Calculations with PET-OMat-S, carried out in UPET 0.3.1, give the mean nearest-neighbour distance and density of the 10 crystals that contain arsenic listed below. As for the mean atomic mass, it follows from the formula rather than from the calculations.

```
crystal,mean nearest-neighbour distance (Å),density (g/cm³),mean atomic mass (u)
HgAs2 (I4_122),2.5809,7.00,116.8
Al2InAs3 (I-4m2),2.5197,4.29,65.6
CaMgAsCl (Pmm2),2.6535,2.91,43.7
AlInTlAs3 (Cm),2.5591,5.62,95.2
BaFeCoAs2 (I-4m2),2.5470,6.71,80.4
In6AsP5 (Pmm2),2.5875,4.72,76.6
Ga2TlAs3 (I-4m2),2.5473,5.97,94.8
GaInAs2 (P3m1),2.5450,5.19,83.6
MgPtAs2 (R3m),2.4554,6.26,92.3
Ge3As4 (P-43m),2.5122,5.08,73.9
```

Where the density is higher, the mean atomic mass is mostly higher too. BaFeCoAs2 and AlInTlAs3 run against this tendency: the density of BaFeCoAs2 is higher (6.71 g/cm³ against 5.62 g/cm³), yet its mean atomic mass is lower (80.4 u against 95.2 u). The lower density of AlInTlAs3 compared with BaFeCoAs2, in spite of its heavier atoms, comes from the larger space each atom takes up. With a volume per atom of 28.1 Å³ against 19.9 Å³, the volume term outweighs the mass term. The density spans from 2.91 g/cm³ for CaMgAsCl up to 7.00 g/cm³ for HgAs2.